For 12 antimony-doped crystals the table gives change in volume per atom, distance to the site's neighbours and substitution energy. The numbers were calculated with MACE-MPA-0+D3(BJ), run in MACE.

```
crystal	crystal structure	defect	change in volume (%)	mean distance to neighbours (Å)	substitution energy (eV)
Si2GeN4	Cc	Sb-doped, cell of 28 atoms	4.76	2.030	4.67
MgSe	wurtzite	Sb-doped, cell of 48 atoms	0.32	2.822	3.57
Si3Ge3N8	R3	Sb-doped, cell of 28 atoms	3.22	1.990	2.53
Ba2ZnGe2O7	P-42_1m	Sb-doped, cell of 24 atoms	1.74	1.972	2.21
WMo3Se2S6	P3m1	Sb-doped, cell of 36 atoms	0.40	2.768	1.54
Mo2SeS3	P-3m1	Sb-doped, cell of 36 atoms	0.53	2.732	1.47
GaTlSeS	P3m1	Sb-doped, cell of 32 atoms	0.65	2.672	1.44
PbI2	CdI2 type	Sb-doped, −0.75% biaxial strain in the (0001) plane, cell of 27 atoms	-1.76	3.062	1.36
SnS2	CdI2 type	Sb-doped, −1.6% biaxial strain in the (0001) plane, cell of 54 atoms	0.15	2.564	0.95
HfSn3S8	Cm	Sb-doped, cell of 24 atoms	0.23	2.605	0.93
GaInTeSe	Cm	Sb-doped, cell of 32 atoms	-0.55	2.744	0.88
W3MoTe2Se6	Pmm2	Sb-doped, cell of 24 atoms	-0.85	2.747	0.75
```

As the substitution energy goes up, the change in volume per atom mostly goes up with it. Sb-doped MgSe breaks this: its substitution energy is higher than that of Sb-doped GaTlSeS, 3.57 eV against 1.44 eV, yet its change in volume per atom is smaller, 0.32 % against 0.65 %.